Crystals that contain oxygen, calculated band gaps

We calculated the band gaps of 13 crystals that contain oxygen with r2SCAN, using VASP. The results are collected in the table. The structures used here had been relaxed beforehand with PBE. The mean atomic mass needed no calculation beyond the formula.

| crystal | structure | band gap (eV) | mean atomic mass (u) |
|---|---|---|---|
| IrO2 | rutile | 0.000 | 74.74 |
| WMoO4 | Cmmm | 0.000 | 57.30 |
| LaTiO3 | P3m1 | 0.000 | 46.95 |
| ZnCu2O3 | Pmmn | 0.000 | 40.08 |
| HfTiV2O8 | Pm | 0.000 | 38.02 |
| NaCuO | P4/mmm | 0.733 | 34.18 |
| LiCuO | Cmme | 1.391 | 28.83 |
| SiGeSn2O8 | Pm | 1.864 | 38.84 |
| Ti2SnPb3O9 | P4/mmm | 2.123 | 65.34 |
| Mg4ScNbO8 | I-4 | 4.036 | 25.93 |
| KScO2 | R-3m | 4.149 | 29.01 |
| CaSO3 | Pnma | 4.854 | 24.03 |
| ScAlO3 | R-3 | 4.985 | 23.99 |

A similar mean atomic mass did not mean a similar band gap: LiCuO had 28.83 u and 1.391 eV, KScO2 had 29.01 u and 4.149 eV. There was a general trend in the table for the band gap to be smaller when the mean atomic mass was higher. An exception to this was found in Ti2SnPb3O9 compared with HfTiV2O8: 65.34 u against 38.02 u for the mean atomic mass, which is higher for Ti2SnPb3O9, but 2.123 eV against 0.000 eV for the band gap, which is larger for Ti2SnPb3O9. The 3 crystals that contain scandium had a mean band gap of 4.390 eV, the others one of 1.097 eV.